The table below gives the distance to the site's neighbours and change in volume per atom of 19 point defects in crystals that contain aluminium, calculated with PET-OMat-S in UPET 0.3.1.

```
crystal        crystal structure                                                                  defect  mean distance to neighbours (Å)  change in volume (%)
CaTaAlO5                    C2/c                                              Cd-doped, cell of 32 atoms                           2.1183                 4.931
InAlN2                       R3m                                                                   25% C                           2.0992                 3.473
Ti2AlC                  P6_3/mmc                                               P-doped, cell of 32 atoms                           2.2922                 2.866
AlGaInP3                    Imm2                                              Sn-doped, cell of 30 atoms                           2.6735                 2.603
Al5In3P8                      Cm                                              Sb-doped, cell of 32 atoms                           2.6430                 2.322
Ti3Al2W3C4                 P-3m1                                                                16.7% Hf                           2.2281                 2.077
Al2O3                       Pbcn                                              Ge-doped, cell of 40 atoms                           2.0615                 1.692
NbAl3                     I4/mmm                                                                 3.7% In                           2.8950                 1.179
CsAl3                      I-4m2                                              Cd-doped, cell of 24 atoms                           2.7238                 1.109
Al2Cu                     I4/mcm                                                                6.25% Ir                           2.5720                 0.641
AlP                  zinc blende                                                                 3.7% Br                           2.7300                 0.639
Al3Ga3As4P2                 P3m1                                              Ti-doped, cell of 36 atoms                           2.4649                 0.530
Al4In4Sb3AsP4                R3m                                              Cd-doped, cell of 32 atoms                           2.6404                -0.107
TiNbAl6                     C2/m                                              Zn-doped, cell of 24 atoms                           2.8153                -0.157
AlCuSeS                       Cm  As-doped, −2.25% biaxial strain in the (11-20) plane, cell of 36 atoms                           2.4215                -0.189
TiAl3                     I4/mmm                                                                 12.5% V                           2.7875                -0.905
AlGa3PN3                    P3m1                                                                16.7% Si                           1.9951                -0.914
Al4InSb5                     R3m                                               S-doped, cell of 30 atoms                           2.6332                -1.445
Al3SbAs2                    Imm2                                              Si-doped, cell of 30 atoms                           2.4520                -1.515
```

The distance to the site's neighbours ranges from 1.9951 Å for AlGa3PN3 with 16.7% Si up to 2.8950 Å for NbAl3 with 3.7% In. No clear relationship between the distance to the site's neighbours and the change in volume per atom emerges from this table. A near match in distance to the site's neighbours, 2.6735 Å for Sn-doped AlGaInP3 and 2.6404 Å for Cd-doped Al4In4Sb3AsP4, does not carry over to the change in volume per atom, which is 2.603 % and -0.107 % respectively.